# Point defects in crystals that contain oxygen: distance to the site's neighbours, substitution energy and change in volume per atom

The table below lists 10 point defects in crystals that contain oxygen with their distance to the site's neighbours, substitution energy and change in volume per atom, all of them calculated with SevenNet-l3i5 in SevenNet 0.13.0.

| crystal | crystal structure | defect | mean distance to neighbours (Å) | substitution energy (eV) | change in volume (%) |
|---|---|---|---|---|---|
| SiO2 | P3_221 | N-doped, cell of 27 atoms | 1.74 | 5.410 | 0.6 |
| BaSrTi2O6 | I4mm | N-doped, cell of 40 atoms | 1.88 | 4.868 | -0.3 |
| MgZnO2 | P-6m2 | Cl-doped, cell of 32 atoms | 2.35 | 3.747 | 4.7 |
| SiGeO4 | C2 | Cl-doped, cell of 36 atoms | 2.19 | 3.713 | 2.0 |
| LaAlO3 | R-3c | Y-doped, cell of 40 atoms | 2.67 | 0.406 | -0.6 |
| Ga2O3 | C2/m | F-doped, cell of 30 atoms | 2.12 | 0.205 | 2.3 |
| LiTiO2 | P4/mmm | F-doped, cell of 32 atoms | 2.15 | 0.042 | 0.8 |
| La2O3 | P-3m1 | F-doped, +1% biaxial strain in the (0001) plane, cell of 30 atoms | 2.84 | -0.428 | -0.3 |
| CaSnO3 | cubic perovskite | Sr-doped, cell of 40 atoms | 2.90 | -0.556 | 0.4 |
| In2CdO4 | spinel | F-doped, cell of 28 atoms | 2.39 | -0.786 | 1.4 |

On the whole, the larger the distance to the site's neighbours, the lower the substitution energy, as a rule rather than without fail. Compare Cl-doped MgZnO2 with F-doped Ga2O3. The distance to the site's neighbours is larger for Cl-doped MgZnO2 (2.35 Å against 2.12 Å), but the substitution energy of Cl-doped MgZnO2 is higher (3.747 eV against 0.205 eV). We see the same kind of exception again with Y-doped LaAlO3 and F-doped LiTiO2. Here Y-doped LaAlO3 has the larger distance to the site's neighbours, 2.67 Å against 2.15 Å for F-doped LiTiO2, so you might expect its substitution energy to follow, but the substitution energy of Y-doped LaAlO3 is higher, at 0.406 eV compared with 0.042 eV. If you run down the column, Sr-doped CaSnO3 has the largest distance to the site's neighbours at 2.90 Å, and N-doped SiO2 has the smallest at 1.74 Å. The defects here are neutral, and their energies are for atoms exchanged with the pure elements.